## Films with (010) faces, ionisation energy, electron affinity and band gap from calculation

We report calculated ionisation energy, electron affinity and band gap for 9 films with (010) faces. Calculations used PBEsol in CP2K 2026.2. All structures had been relaxed with PBE prior to these calculations.

| crystal | crystal structure | film | ionisation energy (eV) | electron affinity (eV) | band gap (eV) |
|---|---|---|---|---|---|
| SiO2(010) | Cc | 13.2 Å | 6.6 | 4.9 | 1.671 |
| Ta2O5(010) | Cmmm | 13.1 Å | 5.7 | 4.8 | 0.883 |
| HfTiO4(010) | Pc | 10.0 Å | 7.4 | 4.5 | 2.964 |
| ZrTiN2O(010) | Cc | 8.1 Å | 5.9 | 4.2 | 1.711 |
| HfPbS3(010) | Pnma | 5.7 Å | 5.8 | 4.2 | 1.663 |
| Cd5Te4Se(010) | R3m | 6.9 Å | 5.4 | 3.9 | 1.419 |
| Zr3HfO8(010) | Immm | 6.9 Å | 7.4 | 3.7 | 3.757 |
| MgWO4(010) | P2/c | 5.8 Å | 7.3 | 3.4 | 3.933 |
| MgSn2O3(010) | P2_1/m | 4.0 Å | 4.8 | 2.5 | 2.352 |

A larger band gap is mostly accompanied by a higher ionisation energy. MgSn2O3(010) deviates from this trend: its band gap (2.352 eV) exceeds that of HfPbS3(010) (1.663 eV), yet its ionisation energy (4.8 eV) is lower than that of HfPbS3(010) (5.8 eV). Averaged over the 3 crystals that contain hafnium, the ionisation energy is 6.9 eV. The other crystals average 6.0 eV.